We consider here 15 crystals that contain indium, whose transverse speed of sound, shear modulus and elastic constant C13 were computed with SevenNet-l3i5 in SevenNet 0.13.0 and are listed in the table that follows.

```
crystal,structure,transverse speed of sound (km/s),shear modulus (GPa),C13 (GPa)
InCoAu2Bi,P3m1,0.867,8,21
ScGa2InSe6,P-3m1,1.395,10,10
KInSe2,R-3m,1.820,15,18
GaInSbP,R3m,2.235,25,25
Zr10AlIn6Sn,P-31m,1.935,27,67
MgZrInC,P-6m2,2.275,28,29
InTlP2,R3m,2.229,29,20
Al2GaInS6,R3,2.816,30,53
InP,wurtzite,2.781,35,34
Al4InP5,R3m,3.647,38,40
AlInCdO4,R3m,2.577,39,117
AlInCu2O4,P-3m1,2.900,48,103
LiInO,P4/mmm,3.019,52,26
YAlIn2O6,R3,3.347,67,91
AlGaIn2O6,P-6m2,3.560,76,119
```

Taken as a whole, the table shows the shear modulus increasing with the transverse speed of sound, albeit not in every case. Compare Al4InP5 with LiInO. With 3.647 km/s against 3.019 km/s, Al4InP5 has a higher transverse speed of sound, yet its shear modulus of 38 GPa is lower than the 52 GPa of LiInO. The 5 crystals that contain oxygen have a mean shear modulus of 56 GPa, the remainder one of 24 GPa. No crystal in the table exceeds AlGaIn2O6 in shear modulus (76 GPa), and none falls below InCoAu2Bi (8 GPa).